# Survey of crystals of two elements: Young's modulus and elastic constant C12

This table gives calculated Young's modulus and elastic constant C12 for 8 crystals of two elements. The method is PBE, and the program is SIESTA 5.4.2.

| crystal | Young's modulus (GPa) | C12 (GPa) |
|---|---|---|
| Li3Mg (Fm-3m) | 17.6 | 18.52 |
| Li3In (Fm-3m) | 39.4 | 20.10 |
| CdS (wurtzite) | 47.1 | 52.72 |
| ZnSe (zinc blende) | 70.0 | 50.41 |
| GaNi (CsCl type) | 134.7 | 155.23 |
| Al2S3 (R-3c) | 139.1 | 63.07 |
| Ta2Mo (P-3m1) | 170.1 | 187.20 |
| NbZn3 (Cu3Au type) | 216.4 | 97.71 |

The highest Young's modulus belongs to NbZn3 (216.4 GPa), the lowest Young's modulus to Li3Mg (17.6 GPa). The elastic constant C12 and the Young's modulus tend to rise together: a higher elastic constant C12 usually comes with a higher Young's modulus. Compare CdS with ZnSe: a higher elastic constant C12 for CdS (52.72 GPa against 50.41 GPa) comes with a lower Young's modulus (47.1 GPa against 70.0 GPa).